# Calculated band gaps of crystals of three elements

For 9 crystals of three elements, we calculated the band gaps with revPBE+D3(BJ), using CP2K, and the results are collected in the table below. The calculations start from structures that had already been relaxed with LDA. The mean atomic mass in the table is not a calculated result, but follows directly from the chemical formula.

| crystal | structure | band gap (eV) | mean atomic mass (u) |
|---|---|---|---|
| SrAgAs | P6_3/mmc | 0.000 | 90.14 |
| InTlSe2 | I4/mcm | 0.000 | 119.29 |
| Si2GeC | R3m | 0.000 | 35.20 |
| SiGeO4 | Pc | 4.878 | 27.45 |
| AlIn6Sb7 | I-4m2 | 0.145 | 112.02 |
| Ga2InAs3 | Imm2 | 0.276 | 79.84 |
| AlIn6P7 | I-4m2 | 1.091 | 66.62 |
| InHO2 | Pmn2_1 | 2.362 | 36.96 |
| LiAsO3 | R-3 | 3.666 | 25.97 |

In general, the mean atomic mass is lower where the band gap is larger, although the trend is not strict. The trend does not hold for Ga2InAs3 and Si2GeC. Although the band gap of Ga2InAs3, 0.276 eV, is larger than that of Si2GeC, 0.000 eV, its mean atomic mass is higher, at 79.84 u against 35.20 u. The mean band gap is 3.635 eV among the 3 crystals that contain oxygen and 0.252 eV among the rest.